# Ionisation energy, minimum direct gap and electron affinity, computed for films with (11-20) faces that contain tellurium

This table covers 8 films with (11-20) faces that contain tellurium. Their ionisation energy, minimum direct gap and electron affinity were calculated with PBE using PySCF 2.15.1. Relaxed structures served as input, obtained beforehand with PBEsol.

```
crystal          crystal structure   film  ionisation energy (eV)  minimum direct gap (eV)  electron affinity (eV)
SnPbTeS(11-20)                 R3m  6.5 Å                    4.16                     0.47                   3.823
BiSbTe(11-20)                 P3m1  6.6 Å                    4.19                     0.45                   3.878
SnPbTeSe(11-20)                R3m  6.6 Å                    4.39                     0.58                   4.045
GeTe(11-20)                    R3m  4.2 Å                    4.41                     0.68                   3.945
Pb2TeS(11-20)                 P3m1  8.6 Å                    4.46                     0.98                   3.864
GeSnTeSe(11-20)                R3m  8.4 Å                    4.62                     0.76                   3.982
Sn2TeS(11-20)                 R-3m  4.3 Å                    4.74                     1.33                   3.629
Cd2TeS(11-20)                 P3m1  8.7 Å                    5.54                     1.64                   3.903
```

Cd2TeS(11-20) shows the highest ionisation energy in the table (5.54 eV), while SnPbTeS(11-20) shows the lowest (4.16 eV). The minimum direct gap and the ionisation energy mostly rise together in this table. Compared with BiSbTe(11-20), SnPbTeS(11-20) has a larger minimum direct gap, 0.47 eV against 0.45 eV. Even so, its ionisation energy of 4.16 eV is lower than that of BiSbTe(11-20), 4.19 eV.